Collected here are the density and volume per atom of 14 crystals of four elements, as obtained from PBE calculations in VASP 6.6.1.

```
crystal     structure  density (g/cm³)  volume per atom (Å³)
ZrHfCoP        P2_1/m             9.09                16.432
VWCN             Pmm2            11.17                 9.690
NiIrRu2Ge2      P-4m2            11.62                14.248
BaSrZr2O6        Amm2             5.61                14.888
MgZnFeNi         Pmm2             6.25                13.571
Ba2TiSi2O8       P4bm             4.28                15.115
HfNbGe2O8        C222             5.86                12.860
Sb4TeSeO4        C2/m             6.68                18.825
Sr2Ag2SbAs      P-6m2             5.94                27.393
Ge3Sn3P6N2        P-6             3.99                23.437
AlInSbN           R3m             5.17                22.271
NbGaCd2O6      P4/mmm             6.51                12.323
Sr2TiSnO6      P4/mbm             5.61                12.965
Bi3SbTe5Se         Cm             6.90                35.286
```

No clear relation between density and volume per atom appears in this table. Dividing the mean atomic mass by the volume per atom gives the density. When these are expressed in u and Å³, the result times 1.6605 is the density in g/cm³. For HfNbGe2O8, the density is 5.86 g/cm³ and the volume per atom is 12.860 Å³. For Sr2Ag2SbAs, the density is nearly the same at 5.94 g/cm³, while the volume per atom is clearly different at 27.393 Å³.